Computed density of states near the Fermi level and defect formation energy across bismuth vacancies

This table gives the density of states near the Fermi level and defect formation energy of 6 bismuth vacancies as calculated with PBE in Quantum ESPRESSO.

| crystal | crystal structure | defect | DOS within 0.4 eV of the Fermi level (states/eV per atom) | defect formation energy (eV) |
|---|---|---|---|---|
| Lu2AgIrBi2 | R3m | Bi vacancy (4-fold site), cell of 23 atoms | 0.29 | 2.8 |
| ZnSnBi2 | R3m | Bi vacancy (next to 3 Sn and 1 Zn), cell of 27 atoms | 0.39 | 1.5 |
| NaBi | P4/mmm | Bi vacancy, cell of 31 atoms | 0.41 | 0.7 |
| Li5Bi | R32 | Bi vacancy, cell of 23 atoms | 0.42 | 2.5 |
| TlBi2 | P6/mmm | Bi vacancy, cell of 35 atoms | 0.45 | 0.4 |
| La4BiSb | I4mm | Bi vacancy, cell of 29 atoms | 1.35 | 3.7 |

The highest density of states near the Fermi level in this set belongs to the Bi vacancy in La4BiSb (1.35 states/eV per atom) and the lowest to the Bi vacancy in Lu2AgIrBi2 (0.29 states/eV per atom). Sorting by density of states near the Fermi level does not put the defect formation energy values into any recognisable order.